Below are 17 crystals that contain aluminium. For each one, the table gives minimum direct gap and effective hole mass. The values come from WC calculations in FLEUR. The structures used here come from an earlier relaxation with PBEsol.

```
crystal    structure  minimum direct gap (eV)  hole mass (mₑ)
Al2SbAs        P-4m2                      0.6             0.2
Al2GaSbP2       Imm2                      0.7             0.2
ZnAl2SnN4         Pm                      0.8             0.5
AlGaInP3        P3m1                      1.0             0.2
AlB2PN2        I-4m2                      1.1             0.4
Al2AsP         P-4m2                      1.3             0.3
Al4AsP3        I-42m                      1.4             0.3
YScAl2N4        C2/m                      1.6             0.5
Al4C3           R-3m                      2.0             0.7
Sc2AlInN4       R-3m                      2.0             0.6
Sc2AlN3         Imm2                      2.5             1.9
AlH3            R-3c                      2.6             1.0
Al2GaN3         Immm                      2.8             0.7
ScAlN2         P-4m2                      2.9             1.9
La2YAlO6        P3m1                      2.9             4.0
ScAl2GaN4       P3m1                      2.9             0.7
GaAl3N4        P-43m                      3.3             0.6
```

Crystals with a larger effective hole mass mostly have a larger minimum direct gap as well. Compare Sc2AlN3 with GaAl3N4. Sc2AlN3 has the larger effective hole mass: 1.9 mₑ against 0.6 mₑ. Its minimum direct gap is smaller, though: 2.5 eV against 3.3 eV. GaAl3N4 has the largest minimum direct gap, at 3.3 eV. Al2SbAs has the smallest, at 0.6 eV.